Each row is one of 12 cadmium vacancies in crystals that contain tellurium, and the columns give its outward shift of the neighbours, defect formation energy and maximum shift of a host atom as calculated with PBE using the unnamed code.

| crystal | crystal structure | defect | mean outward shift of neighbours (Å) | defect formation energy (eV) | max. shift of a host atom (Å) |
|---|---|---|---|---|---|
| MgCd2Te2S | I-4m2 | Cd vacancy, cell of 29 atoms | −0.327 | 2.70 | 0.8 |
| Zn4Cd4Te7S | Cm | Cd vacancy (site 3 of 4), cell of 31 atoms | −0.200 | 2.18 | 0.7 |
| MgCd3HgTe5 | Imm2 | Cd vacancy (site 2 of 3), cell of 29 atoms | −0.171 | 2.78 | 0.2 |
| Cd3Te2Se | P3m1 | Cd vacancy (next to 3 Se and 1 Te), cell of 23 atoms | −0.090 | 2.80 | 0.2 |
| ZnCdTe2 | R3m | Cd vacancy, cell of 27 atoms | −0.283 | 2.32 | 0.3 |
| Cd2Hg2Te3Se | R3m | Cd vacancy (next to 4 Te), cell of 31 atoms | −0.237 | 2.31 | 0.3 |
| MgCd4Te4S | Cm | Cd vacancy (site 4 of 4), cell of 29 atoms | −0.254 | 2.73 | 0.3 |
| Zn4Cd2Te3S3 | Cm | Cd vacancy (next to 2 S and 2 Te), cell of 35 atoms | −0.371 | 1.79 | 1.0 |
| Zn3Cd3TeSe3S2 | P31m | Cd vacancy, cell of 35 atoms | −0.202 | 3.03 | 0.4 |
| Cd6TeSe2S3 | Cm | Cd vacancy (site 6 of 6), cell of 35 atoms | −0.050 | 3.37 | 0.2 |
| CdPbTe2 | R-3m | Cd vacancy, cell of 27 atoms | 0.091 | 1.27 | 0.1 |
| ZnCdTeSe | R3m | Cd vacancy, cell of 27 atoms | −0.174 | 2.90 | 0.2 |

Crystals with a larger outward shift of the neighbours mostly have a smaller maximum shift of a host atom. Not every pair follows this. For the Cd vacancy in Zn4Cd4Te7S and the Cd vacancy in ZnCdTe2 the outward shift of the neighbours is −0.200 Å and −0.283 Å, and the maximum shift of a host atom is 0.7 Å and 0.3 Å, so the Cd vacancy in Zn4Cd4Te7S has the larger outward shift of the neighbours but the larger maximum shift of a host atom. The Cd vacancy in CdPbTe2 has the largest outward shift of the neighbours, 0.091 Å, and the Cd vacancy in Zn4Cd2Te3S3 the smallest, −0.371 Å.